Fermi velocity and lattice parameter a: calculated values for crystals of space group I4_1/amd

This table gives calculated values of the Fermi velocity and lattice parameter a for 6 crystals of space group I4_1/amd, obtained with LDA in VASP 6.6.1.

\begin{tabular}{lrr}
\hline
crystal & mean Fermi velocity (×10⁵ m/s) & a (Å) \\
\hline
Si & 12.61 & 4.751 \\
Sn & 13.08 & 5.781 \\
In & 13.30 & 5.805 \\
Al & 14.19 & 5.237 \\
Sb & 14.32 & 5.961 \\
Bi & 14.74 & 6.202 \\
\hline
\end{tabular}

Sorted by Fermi velocity, the crystals fall roughly into the same order by lattice parameter a. A higher Fermi velocity usually comes with a larger lattice parameter a. The tendency does not hold for Al and Sn. The Fermi velocity of Al, 14.19 ×10⁵ m/s, is higher than that of Sn, 13.08 ×10⁵ m/s, but its lattice parameter a, 5.237 Å, is smaller than the 5.781 Å of Sn. Of the crystals listed, Bi has the highest Fermi velocity, 14.74 ×10⁵ m/s, and Si has the lowest, 12.61 ×10⁵ m/s.